Results for crystals of three elements: volume per atom and density

This page collects calculated volume per atom and density for 11 crystals of three elements. The calculations used PBEsol as implemented in VASP. Unlike the other columns, the mean atomic mass needs no calculation and follows from the formula.

| crystal | mean atomic mass (u) | volume per atom (Å³) | density (g/cm³) |
|---|---|---|---|
| AlGaSe3 (Pmn2_1) | 67 | 25.94 | 4.27 |
| TiNi2B (Heusler) | 44 | 10.26 | 7.13 |
| ZrWO4 (Pc) | 57 | 10.94 | 8.58 |
| Hf2NiCu (Amm2) | 120 | 16.05 | 12.39 |
| LiLaSi3 (I4mm) | 46 | 18.14 | 4.21 |
| CaPCl (I4mm) | 36 | 27.56 | 2.14 |
| Al3Ni2Ag (P2/m) | 51 | 13.29 | 6.37 |
| HfCoB2 (I-4m2) | 65 | 10.21 | 10.53 |
| Sc4AgRh3 (Im-3m) | 75 | 16.90 | 7.32 |
| SrFe2O3 (Cmmm) | 41 | 12.75 | 5.37 |
| ScHfAg2 (P4/mmm) | 110 | 19.08 | 9.55 |

Crystals with a higher mean atomic mass mostly have a higher density as well. Compare AlGaSe3 and TiNi2B: the mean atomic mass of AlGaSe3 is higher (67 u against 44 u), while its density of 4.27 g/cm³ is lower than the 7.13 g/cm³ of TiNi2B.

AlGaSe3 has the heavier atoms but still the lower density. The reason is its volume per atom of 25.94 Å³, against 10.26 Å³ for TiNi2B. Density is mass over volume, and here the volume difference dominates. Across the table the density ranges from 2.14 g/cm³ for CaPCl to 12.39 g/cm³ for Hf2NiCu.